Bulk modulus, elastic constant C13 and elastic constant C33 for a set of crystals of space group R-3

We calculate the bulk modulus, elastic constant C13 and elastic constant C33 of 10 crystals of space group R-3 with PET-OMat-S, using UPET 0.3.1, and collect the values in the table below. We take the mean atomic mass directly from the formula rather than from the calculations.

| crystal | bulk modulus (GPa) | C13 (GPa) | mean atomic mass (u) | C33 (GPa) |
|---|---|---|---|---|
| VInO3 | 16.5 | 6 | 43 | 34.0 |
| Ba2NiB6O12 | 61.9 | 29 | 28 | 72.2 |
| ZnPtF6 | 33.8 | 32 | 47 | 80.4 |
| MgSnSe3 | 52.0 | 33 | 76 | 75.7 |
| TiFeBi2O6 | 99.8 | 52 | 62 | 157.1 |
| NiCu5Sn6 | 81.6 | 57 | 91 | 125.6 |
| ZnSiO3 | 181.4 | 80 | 28 | 270.6 |
| ZnGeO3 | 162.4 | 81 | 37 | 241.5 |
| MgTiO3 | 159.1 | 82 | 24 | 246.0 |
| ZnSnO3 | 142.8 | 83 | 46 | 191.9 |

The bulk modulus ranges from 16.5 GPa for VInO3 to 181.4 GPa for ZnSiO3. The table shows a general tendency for the bulk modulus to increase along with the elastic constant C33, although not in every case. The tendency does not hold for ZnPtF6 and Ba2NiB6O12. With 80.4 GPa against 72.2 GPa, ZnPtF6 has the higher elastic constant C33, yet its bulk modulus is lower: 33.8 GPa against 61.9 GPa.